This table holds the substitution energy and gap between filled and empty levels for 9 arsenic-doped crystals. None of it is measured: the numbers were computed with LDA, using Quantum ESPRESSO.

```
crystal     crystal structure                                                               defect  substitution energy (eV)  gap between filled and empty levels (eV)
NbAlO4                   Cmmm                                           As-doped, cell of 24 atoms                     8.530                                     0.050
ZrGeO4                   F222  As-doped, +1.5% biaxial strain in the (110) plane, cell of 30 atoms                     7.441                                     0.331
AlN                  wurtzite                                           As-doped, cell of 36 atoms                     5.734                                     2.842
Mg3SeS2                  C2/m  As-doped, +2% biaxial strain in the (11-20) plane, cell of 24 atoms                     3.221                                     0.000
AlGaPN                   P3m1   As-doped, −1% biaxial strain in the (0001) plane, cell of 32 atoms                     0.695                                     0.000
SiGe                     P3m1                                           As-doped, cell of 36 atoms                     0.511                                     0.000
Ge7Sn                    P3m1                                           As-doped, cell of 32 atoms                     0.363                                     0.000
AlGa4P5                   R3m                                           As-doped, cell of 30 atoms                     0.313                                     1.400
Al2Ga2SbP3                R3m                                           As-doped, cell of 32 atoms                    -1.014                                     0.290
```

Knowing the gap between filled and empty levels of a crystal here does not tell you much about its substitution energy. For the 5 entries that contain aluminium, the mean gap between filled and empty levels comes to 0.916 eV. For all other entries it is 0.083 eV.

We treat the defects as neutral, and the defect energies are given for exchange of atoms with the pure elements.